For 6 crystals of space group P4/mmm, the elastic constant C44 and elastic constant C33 were computed with vdW-DF-C09. The program used was SIESTA. The table summarises the results.

| crystal | C44 (GPa) | C33 (GPa) |
|---|---|---|
| RbTlH2 | 5.44 | 69.21 |
| YH2F | 6.60 | 224.32 |
| Ca2SO | 44.66 | 166.26 |
| AgAu | 57.28 | 166.22 |
| Ni2CN | 66.13 | 369.39 |
| HfTiPb2O6 | 87.85 | 331.51 |

Broadly speaking, the elastic constant C33 increases with the elastic constant C44 in this set, so that a higher elastic constant C44 generally means a higher elastic constant C33. Not every crystal fits this picture. For AgAu the elastic constant C44 is 57.28 GPa, which is higher than the 6.60 GPa of YH2F, but for YH2F the elastic constant C33 is 224.32 GPa, and that of AgAu, 166.22 GPa, is lower. Among these crystals, the elastic constant C33 is highest for Ni2CN and lowest for RbTlH2, with values of 369.39 GPa and 69.21 GPa respectively.